### Table of density and volume per atom for crystals that contain tungsten

The 9 crystals that contain tungsten in the table come with their density and volume per atom. These are PET-OMat-S+D3(BJ) results from UPET 0.3.1.

```json
[
  {"crystal": "Al6WO12", "structure": "R-3", "density (g/cm³)": 5.1, "volume per atom (Å³)": 9.2},
  {"crystal": "Cu2WSe2S2", "structure": "Fmm2", "density (g/cm³)": 5.9, "volume per atom (Å³)": 21.4},
  {"crystal": "HfW2O8", "structure": "P-3m1", "density (g/cm³)": 6.0, "volume per atom (Å³)": 17.0},
  {"crystal": "WMo3Se2S6", "structure": "Cm", "density (g/cm³)": 6.3, "volume per atom (Å³)": 18.1},
  {"crystal": "W2SeS3", "structure": "P-3m1", "density (g/cm³)": 8.2, "volume per atom (Å³)": 18.2},
  {"crystal": "W2SeS3", "structure": "P3m1", "density (g/cm³)": 8.3, "volume per atom (Å³)": 18.2},
  {"crystal": "WMoTe3S", "structure": "Cm", "density (g/cm³)": 8.5, "volume per atom (Å³)": 22.7},
  {"crystal": "W2MoTe3Se3", "structure": "Cm", "density (g/cm³)": 9.1, "volume per atom (Å³)": 22.0},
  {"crystal": "WTeSe", "structure": "P6_3mc", "density (g/cm³)": 9.8, "volume per atom (Å³)": 22.1}
]
```

WMoTe3S has the largest volume per atom here (22.7 Å³). Al6WO12 has the smallest (9.2 Å³). In this table, density and volume per atom tend to rise together. The tendency does not hold for WMo3Se2S6 compared with Cu2WSe2S2. WMo3Se2S6 has the higher density, 6.3 g/cm³ against 5.9 g/cm³. Its volume per atom of 18.1 Å³ is still smaller than the 21.4 Å³ of Cu2WSe2S2. To get density, divide the mean atomic mass by the volume per atom. The mass is in u and the volume in Å³. Multiplying by 1.6605 turns this into g/cm³. The mean volume per atom is 22.3 Å³ for the 3 crystals that contain tellurium. It is 17.0 Å³ for all other entries.